## Minimum direct gaps calculated for crystals of space group I-42d

Calculations with HSEsol in VASP give the minimum direct gaps of the 8 crystals of space group I-42d listed in the table below. The geometry of each crystal comes from an earlier relaxation with PBEsol, which is a different method from the one used here. One column stands apart: the mean atomic mass is fixed by the formula and is not a result of the calculations.

| crystal | minimum direct gap (eV) | mean atomic mass (u) |
|---|---|---|
| SiS2 | 4.0 | 31 |
| LiGaSe2 | 3.1 | 59 |
| GaCuSe2 | 1.2 | 73 |
| GeS2 | 3.7 | 46 |
| GaAgSe2 | 1.2 | 84 |
| NaGaSe2 | 2.7 | 63 |
| SnS2 | 2.8 | 61 |
| KGaSe2 | 2.6 | 67 |

Along the series LiGaSe2 3.1 eV, NaGaSe2 2.7 eV, KGaSe2 2.6 eV, in which a single element moves down its group, the minimum direct gap goes down with every step. On the whole, the mean atomic mass is lower where the minimum direct gap is larger. This is a tendency, not a strict law. The 3 crystals that contain sulfur have a mean minimum direct gap of 3.5 eV, the others one of 2.2 eV.